Calculated mean nearest-neighbour distance, minimum optical phonon frequency and Debye temperature of crystals of four elements

Calculations with PET-OMat-S, performed in UPET 0.3.1, provide the mean nearest-neighbour distance, minimum optical phonon frequency and Debye temperature of 12 crystals of four elements, which are shown in the table.

```
crystal,structure,mean nearest-neighbour distance (Å),min. optical phonon at Γ (cm⁻¹),elastic Debye temperature (K)
Zn2AuPtGe2,R3m,2.59,32.93,140.70
Cd3Hg3TeS5,P3m1,2.60,19.24,175.56
CoCuAuSn,P3m1,2.53,98.10,181.14
Ti2Co3PtSi2,Pm,2.39,70.51,312.56
Ti4Al3CoCu8,P4/mmm,2.57,47.64,340.50
NiCuIrRu,Pmm2,2.56,116.17,406.84
Al3Co3CuPt,P4mm,2.48,90.41,432.25
ScGaIn2O6,P-6m2,2.06,75.94,478.58
YAl2GaN4,P-42m,1.99,162.30,521.87
MnFeC2O6,R-3,1.48,168.38,545.84
AlGaPN,Pmc2_1,2.07,106.82,564.20
TaNb2CN2,P3m1,2.24,129.02,642.36
```

In general, the Debye temperature is lower where the mean nearest-neighbour distance is larger, with some exceptions. The comparison of TaNb2CN2 with YAl2GaN4 runs against this pattern. Although TaNb2CN2 has a larger mean nearest-neighbour distance (2.24 Å versus 1.99 Å), its Debye temperature of 642.36 K is higher than that of YAl2GaN4 (521.87 K). Ti4Al3CoCu8 and CoCuAuSn also do not follow the tendency. Of the two, Ti4Al3CoCu8 has the larger mean nearest-neighbour distance, 2.57 Å against 2.53 Å. Its Debye temperature, however, is higher, at 340.50 K against 181.14 K for CoCuAuSn. The values of mean nearest-neighbour distance span the interval between MnFeC2O6, at 1.48 Å, and Cd3Hg3TeS5, at 2.60 Å. The crystals CoCuAuSn and NiCuIrRu have nearly the same mean nearest-neighbour distance (2.53 Å and 2.56 Å), but clearly different values of Debye temperature (181.14 K and 406.84 K).